Listed below are density of states near the Fermi level and maximum atomic spin moment for 13 point defects in crystals that contain iron. None of the values is measured, since all come from PBEsol calculations in FLEUR MaX-R8.1. The geometries used here come from an earlier relaxation with PBE.

| crystal | crystal structure | defect | DOS within 0.4 eV of the Fermi level (states/eV per atom) | max. spin moment of an atom (μB) |
|---|---|---|---|---|
| FeRh | CsCl type | 25% Mn | 0.92 | 3.622 |
| Fe2Ni2PdPt3 | Cmmm | 16.7% Au | 0.96 | 3.209 |
| Fe8CN | Fm-3m | 12.5% Ni | 0.91 | 2.942 |
| FeNiPt | P3m1 | 25% Co, −1% biaxial strain in the (0001) plane | 0.97 | 2.876 |
| FeCo | CsCl type | 25% Ru | 0.78 | 2.858 |
| Fe3Pt | Cu3Au type | 16.7% Co | 1.07 | 2.743 |
| Fe3CoNi2 | P4/mmm | 16.7% Ru, +1% biaxial strain in the (001) plane | 1.21 | 2.645 |
| Fe7Co | Im-3m | Au-doped, cell of 32 atoms | 0.81 | 2.537 |
| Fe5Co | P-3m1 | 20% Cu, −0.8% biaxial strain in the (0001) plane | 1.23 | 2.225 |
| Zr2FeCo3 | R-3m | 25% Na | 1.10 | 2.195 |
| FeCoMo4B4 | P4/m | 25% Ga | 0.70 | 1.917 |
| LuFe2 | cubic Laves | 25% Sc | 0.92 | 1.782 |
| Fe3CoB4 | Pm | 25% P | 0.73 | 0.718 |

Knowing the density of states near the Fermi level of a crystal in this table says little about its maximum atomic spin moment. Fe5Co with 20% Cu shows the highest density of states near the Fermi level in the table, with 1.23 states/eV per atom. FeCoMo4B4 with 25% Ga lies at the other end, with 0.70 states/eV per atom.